Each of the 10 crystals of space group Fm-3m in this table has its maximum zone-centre phonon frequency without LO shift, minimum optical phonon frequency and maximum atomic spin moment given, calculated with r2SCAN in VASP.

```
crystal,"max. phonon at Γ, no LO shift (cm⁻¹)",min. optical phonon at Γ (cm⁻¹),max. spin moment of an atom (μB)
Fe3Pb,221.73,145.5,2.9
Rb2MnF6,632.71,83.9,2.8
GaFe3,287.97,181.4,2.7
NbFe3,264.56,217.9,2.8
Rb2VF6,603.63,-777.1,1.0
Ba2CoMoO6,722.72,-295.9,2.7
Ba2TaRuO6,790.32,123.3,0.8
Fe3Sn,253.90,174.5,2.8
AlFe3,354.93,180.2,2.6
Ba2MnWO6,805.89,89.8,4.5
```

- The maximum atomic spin moment ranges from 0.8 μB for Ba2TaRuO6 up to 4.5 μB for Ba2MnWO6.
- The maximum zone-centre phonon frequency without LO shift and the maximum atomic spin moment vary here without any clear connection.
- Ba2TaRuO6 and Ba2MnWO6 have nearly the same maximum zone-centre phonon frequency without LO shift, 790.32 cm⁻¹ and 805.89 cm⁻¹, but clearly different maximum atomic spin moments: 0.8 μB against 4.5 μB.

Read a minus sign in the frequency column as an imaginary frequency. That tells us the structure, as set up, is not stable.